Below are 10 arsenic-doped crystals with their change in volume per atom and maximum gap near the Fermi level, all computed at the PBEsol level using GPAW.

```
crystal   crystal structure                                                                defect  change in volume (%)  max. gap near the Fermi level (eV)
YPO4               I4_1/amd                                            As-doped, cell of 36 atoms                  1.77                               4.544
LaCuSO               P4/nmm                                            As-doped, cell of 32 atoms                  1.11                               1.366
AlP                    Imm2     As-doped, −1% biaxial strain in the (110) plane, cell of 32 atoms                  0.39                               1.226
CaCd2P2               P-3m1                                            As-doped, cell of 30 atoms                  0.68                               0.818
NaInSe2                R-3m                                            As-doped, cell of 28 atoms                  0.28                               0.802
Si5Ge                  Pmma                                            As-doped, cell of 48 atoms                  0.08                               0.331
SiGe                     Cm                                            As-doped, cell of 32 atoms                 −0.16                               0.308
GeTe                    R3m  As-doped, +1.6% biaxial strain in the (0001) plane, cell of 32 atoms                 −1.93                               0.286
Si4Ge5Sn                 Cm                                            As-doped, cell of 30 atoms                 −0.09                               0.283
Se                   P3_221                                            As-doped, cell of 27 atoms                 −1.12                               0.204
```

The largest change in volume per atom in the table belongs to As-doped YPO4 (1.77 %), the smallest to As-doped GeTe (−1.93 %). Crystals with a larger change in volume per atom tend to have a larger maximum gap near the Fermi level as well. Compare As-doped CaCd2P2 and As-doped AlP: As-doped CaCd2P2 has the larger change in volume per atom, 0.68 % against 0.39 %, yet its maximum gap near the Fermi level of 0.818 eV is smaller than the 1.226 eV found for As-doped AlP. Mean change in volume per atom: 0.95 % for the 3 crystals that contain phosphorus, −0.26 % for the others.